## Density and volume per atom across crystals with the cubic Laves structure

This page collects 9 crystals with the cubic Laves structure together with their density and volume per atom, which we calculated with MACE-MPA-0 using MACE 0.3.16. Note on the columns: the mean atomic mass follows from the formula alone and does not depend on the calculations.

| crystal | density (g/cm³) | volume per atom (Å³) | mean atomic mass (u) |
|---|---|---|---|
| Cr2Mo | 8.424 | 13.1 | 66.6 |
| TmAl2 | 6.236 | 19.8 | 74.3 |
| NbCr2 | 7.742 | 14.1 | 65.6 |
| MgAl2 | 2.310 | 18.8 | 26.1 |
| YNi2 | 7.362 | 15.5 | 68.8 |
| SrPt2 | 12.968 | 20.4 | 159.3 |
| LuCo2 | 10.906 | 14.9 | 97.6 |
| Au2Bi | 14.976 | 22.3 | 201.0 |
| SrIr2 | 13.485 | 19.4 | 157.4 |

The volume per atom ranges from 13.1 Å³ for Cr2Mo up to 22.3 Å³ for Au2Bi. The mean atomic mass and the volume per atom broadly move together here, with a higher mean atomic mass typically paired with a larger volume per atom. One exception to this is Cr2Mo, which has a higher mean atomic mass than MgAl2 (66.6 u against 26.1 u), yet its volume per atom of 13.1 Å³ is smaller than the 18.8 Å³ of MgAl2.